Calculations with TASK, carried out in VASP 6.6.1, provided the onset of strong absorption and band gap of the 13 crystals that contain oxygen given in the table. The geometries were not relaxed in these calculations but had been optimized earlier with r2SCAN. The mean atomic mass depends only on the chemical formula and is therefore not a result of the calculations.

```
crystal                    mean atomic mass (u)  onset of absorption above 10 per μm (eV)  band gap (eV)
BaSnO3 (cubic perovskite)                  60.8                                       6.3          2.255
La2AlGaO6 (R-3)                            47.1                                       6.0          5.574
La2AlInO6 (R-3)                            51.6                                       6.0          5.764
LaAlO3 (R-3c)                              42.8                                       5.9          5.205
La2ScAlO6 (R-3)                            44.6                                       5.8          5.558
Ba2ZrHfO6 (P4/mmm)                         64.0                                       5.6          4.548
HfSnPb2O6 (P4/mmm)                         80.8                                       4.8          3.839
Ba2HfTiO6 (P4/mmm)                         59.7                                       3.9          2.689
Ba3PdO4 (I4/mmm)                           72.8                                       3.8          2.486
TiO2 (Pbca)                                26.6                                       3.8          3.158
PbTiO3 (cubic perovskite)                  60.6                                       3.4          2.414
Mn3WO6 (R-3)                               44.5                                       1.9          1.629
Mn3MoO6 (R-3)                              35.7                                       0.8          0.536
```

Where the band gap is larger, the onset of strong absorption is mostly higher too. This trend is not followed by Ba2ZrHfO6 and BaSnO3. For Ba2ZrHfO6, the band gap is 4.548 eV and the onset of strong absorption is 5.6 eV, while for BaSnO3 they are 2.255 eV and 6.3 eV. Thus the band gap of Ba2ZrHfO6 is larger, but its onset of strong absorption is lower. The mean onset of strong absorption amounts to 5.9 eV for the 4 crystals that contain lanthanum and to 3.8 eV for all other crystals in the table. With 6.3 eV, BaSnO3 has the highest onset of strong absorption of all crystals in the table, whereas the onset of strong absorption of Mn3MoO6 is lowest, at 0.8 eV.